## Computed density, volume per atom and lattice parameter b for crystals of space group Pm that contain sulfur

Here we compare 16 crystals of space group Pm that contain sulfur by their density, volume per atom and lattice parameter b. Every value comes from an optB88-vdW calculation in CP2K.

```
crystal       density (g/cm³)  volume per atom (Å³)  b (Å)
Ba2C2S2IN2Cl            3.625                25.337  4.662
ScTaS6                  4.412                19.679  3.455
GeSnSeS                 4.798                26.163  3.995
HfSn3Se3S5              5.220                24.704  3.774
HfSn3Se4S4              5.311                25.503  3.794
PtSn3Se3S5              5.548                23.655  3.773
NbMoSe2S2               5.564                20.437  3.359
HfSnSe2S2               5.710                25.169  3.735
HfWMo2Se3S5             6.503                20.247  3.319
Hf2WMoSe3S5             6.759                21.169  3.384
Ti2W2Te6SeS             7.030                26.376  3.601
HfTaSe2S2               7.259                22.170  3.553
ReWS4                   7.327                18.822  3.219
WMo3Te7S                7.339                26.340  3.528
W2Mo2Te5S3              7.360                24.325  3.449
W4Te3Se2S3              8.029                23.651  3.341
```

Where the lattice parameter b is larger, the volume per atom tends to be larger too. Compare HfSn3Se3S5 with WMo3Te7S. The lattice parameter b is larger for HfSn3Se3S5, 3.774 Å against 3.528 Å, and still the volume per atom of HfSn3Se3S5 is smaller: 24.704 Å³ against 26.340 Å³. The lattice parameter b ranges from 3.219 Å for ReWS4 up to 4.662 Å for Ba2C2S2IN2Cl. Compare ScTaS6 and W2Mo2Te5S3: almost equal in lattice parameter b (3.455 Å and 3.449 Å), they part ways in volume per atom (19.679 Å³ and 24.325 Å³). On average, the lattice parameter b comes to 3.406 Å for the 7 crystals that contain tungsten and to 3.789 Å for the rest.